This table holds calculated gap between filled and empty levels and maximum atomic spin moment for 8 point defects in crystals that contain gallium. The method was HSE06@PBE, and the program GPAW. Structural relaxation had been carried out earlier with PBEsol, not with the method of these calculations.

```
crystal,crystal structure,defect,gap between filled and empty levels (eV),max. spin moment of an atom (μB)
Ga4SiSnO10,Amm2,10% N,1.71,0.286
AlGaO3,Cm,8.33% P,1.67,0.267
Ga2TeS2,I4_1md,"Ga-on-Te antisite, cell of 30 atoms",0.75,0.189
AlGa3O6,Cm,8.33% N,1.40,0.226
GaNO4,I-4,"Cd-doped, cell of 24 atoms",0.45,0.083
Al2Ga2InN5,Cm,"Ga vacancy (site 2 of 2), cell of 29 atoms",0.82,0.247
Ga3InO6,Cm,16.7% N,2.36,0.295
AlGa2N3,I-4m2,"Al vacancy, cell of 29 atoms",1.02,0.223
```

A larger gap between filled and empty levels mostly goes together with a larger maximum atomic spin moment in this table. Compared with the Ga vacancy in Al2Ga2InN5, AlGa3O6 with 8.33% N has a larger gap between filled and empty levels, 1.40 eV against 0.82 eV. Its maximum atomic spin moment, however, is smaller: 0.226 μB against 0.247 μB.

Averaged over the 3 crystals that contain nitrogen, the gap between filled and empty levels is 0.76 eV, against 1.58 eV for the remaining crystals. The largest gap between filled and empty levels in the table is that of Ga3InO6 with 16.7% N, at 2.36 eV, and the smallest is that of Cd-doped GaNO4, at 0.45 eV.